## Titanium-doped crystals, with calculated maximum gap near the Fermi level, maximum atomic spin moment and change in volume per atom

Listed below are 8 titanium-doped crystals with their maximum gap near the Fermi level, maximum atomic spin moment and change in volume per atom, as calculated with LDA in VASP.

| crystal | crystal structure | defect | max. gap near the Fermi level (eV) | max. spin moment of an atom (μB) | change in volume (%) |
|---|---|---|---|---|---|
| AlGa2InO6 | R3 | Ti-doped, cell of 40 atoms | 3.1 | 0.749 | -0.82 |
| LuScO3 | P3m1 | Ti-doped, cell of 30 atoms | 3.2 | 0.724 | -0.74 |
| ScZnAlO4 | R3m | Ti-doped, cell of 28 atoms | 3.1 | 0.715 | -0.90 |
| Al3As2P | P3m1 | Ti-doped, cell of 36 atoms | 1.0 | 0.693 | 0.37 |
| Al3AsP2 | I-4m2 | Ti-doped, cell of 30 atoms | 1.2 | 0.679 | 0.50 |
| Ag3SbS3 | R3c | Ti-doped, cell of 28 atoms | 0.5 | 0.562 | -2.86 |
| Li2TaNbO6 | R3 | Ti-doped, cell of 40 atoms | 3.3 | 0.126 | -0.62 |
| Li2NbBiO6 | R3 | Ti-doped, cell of 40 atoms | 1.9 | 0.079 | -2.49 |

The largest maximum atomic spin moment was calculated for Ti-doped AlGa2InO6, at 0.749 μB, and the smallest maximum atomic spin moment for Ti-doped Li2NbBiO6, at 0.079 μB. The maximum atomic spin moment of a crystal here gave no useful indication of its maximum gap near the Fermi level. Averaged over the 4 crystals that contain aluminium, the maximum atomic spin moment was 0.709 μB, and over the rest 0.373 μB.